We calculated the net spin moments per atom of 9 crystals that contain cadmium with LDA, using VASP. The table collects the results. The crystal structures were relaxed beforehand with PBE, a different method from the one used here. The mean atomic mass is read off the formula. It is not an output of the calculations.

| crystal | structure | net moment per atom (μB) | mean atomic mass (u) |
|---|---|---|---|
| Mn2Cd2AsPI2 | P3m1 | 1.0 | 86.80 |
| MnCdTeSe | P3m1 | 1.2 | 93.48 |
| V2MnCdO7 | C2 | 0.5 | 34.66 |
| MnCdAsI | P3m1 | 1.1 | 92.29 |
| Mn5CdS6 | C2/m | 1.8 | 48.29 |
| Mn5CdTe6 | C2/m | 1.6 | 96.06 |
| MnCdPI | P3m1 | 0.9 | 81.31 |
| Mn5CdSe6 | C2/m | 1.8 | 71.74 |
| MnCdO2 | R-3m | 1.2 | 49.84 |

Between the net spin moment per atom and the mean atomic mass there is no clear pattern here.